For 10 films with (11-20) faces, the table gives the electron affinity, ionisation energy and band gap as calculated in SIESTA 5.4.2 at the PBEsol+D3(BJ) level. The geometries used here come from earlier relaxations with PBEsol.

\begin{tabular}{lrrrrr}
\hline
crystal & crystal structure & film & electron affinity (eV) & ionisation energy (eV) & band gap (eV) \\
\hline
Zn4HgS5(11-20) & R3m & 7.7 Å & 3.9 & 6.020 & 2.15 \\
NaAlO2(11-20) & R-3m & 5.7 Å & 1.8 & 5.567 & 3.75 \\
AlP(11-20) & wurtzite & 13.5 Å & 3.9 & 5.551 & 1.66 \\
MgZnCd3Te5(11-20) & R3m & 6.8 Å & 3.4 & 5.282 & 1.89 \\
AlGaO3(11-20) & R3c & 4.9 Å & 4.8 & 6.813 & 2.02 \\
Al2GaIn2As5(11-20) & R3m & 8.3 Å & 3.9 & 5.073 & 1.13 \\
AlIn4As5(11-20) & R3m & 8.5 Å & 3.9 & 5.007 & 1.14 \\
ZnCdTe2(11-20) & R3m & 8.8 Å & 3.5 & 5.308 & 1.84 \\
KSr2AsI2(11-20) & P-6m2 & 4.5 Å & 1.6 & 3.110 & 1.52 \\
K4ZnAs2(11-20) & R-3m & 11.4 Å & 1.7 & 2.274 & 0.61 \\
\hline
\end{tabular}

The band gap is largest for NaAlO2(11-20), at 3.75 eV, and smallest for K4ZnAs2(11-20), at 0.61 eV. Compared pair by pair, the crystal whose band gap is larger usually has the higher ionisation energy too.

NaAlO2(11-20) and AlGaO3(11-20) run counter to this tendency. The band gap of NaAlO2(11-20) (3.75 eV) exceeds that of AlGaO3(11-20) (2.02 eV), whereas the ionisation energy of NaAlO2(11-20) (5.567 eV) is lower than that of AlGaO3(11-20) (6.813 eV). Averaged over the 4 crystals that contain arsenic, the band gap is 1.10 eV. For the rest it is 2.22 eV.